## On the formation energy, volume per atom and band gap of crystals that contain zinc

The table lists formation energy, volume per atom and band gap for 13 crystals that contain zinc, calculated with PBE+D3 in CP2K.

```
crystal	formation energy (eV/atom)	volume per atom (Å³)	band gap (eV)
MgZnO2 (Cmmm)	-1.996	12.8	1.9
Zn2HgTe2Se (I-4m2)	-0.453	28.8	0.1
Sr2Zn4InTl (R-3m)	-0.193	23.3	0.0
MgZnSe2 (Cm)	-0.945	24.7	1.7
ZnHg2Te3 (Imm2)	-0.206	33.2	0.0
ZnCdSn2O6 (Cm)	-1.373	13.5	0.7
ZnCl2 (I-42d)	-1.249	25.1	3.9
ZnCdSn2O4 (I4mm)	-1.050	17.8	1.1
MgZnTe2 (Cm)	-0.671	31.2	1.4
ZnSiAsP (P3m1)	-0.193	20.6	0.0
MgZnCdO3 (Cm)	-1.692	13.5	0.9
MgZnCl4 (C2/m)	-1.559	22.0	4.3
Zn2Al3 (Immm)	0.016	15.5	0.0
```

Mean band gap: 2.0 eV for the 5 crystals that contain magnesium, 0.7 eV for the others. Broadly, a crystal with a higher formation energy has a smaller band gap. One case against the tendency is MgZnSe2 versus ZnCdSn2O6: formation energy -0.945 eV/atom against -1.373 eV/atom, but band gap 1.7 eV against 0.7 eV, so the band gap of MgZnSe2 is larger. ZnCl2 is another exception: its formation energy is higher than that of MgZnCdO3 (-1.249 eV/atom against -1.692 eV/atom), yet its band gap is larger (3.9 eV against 0.9 eV).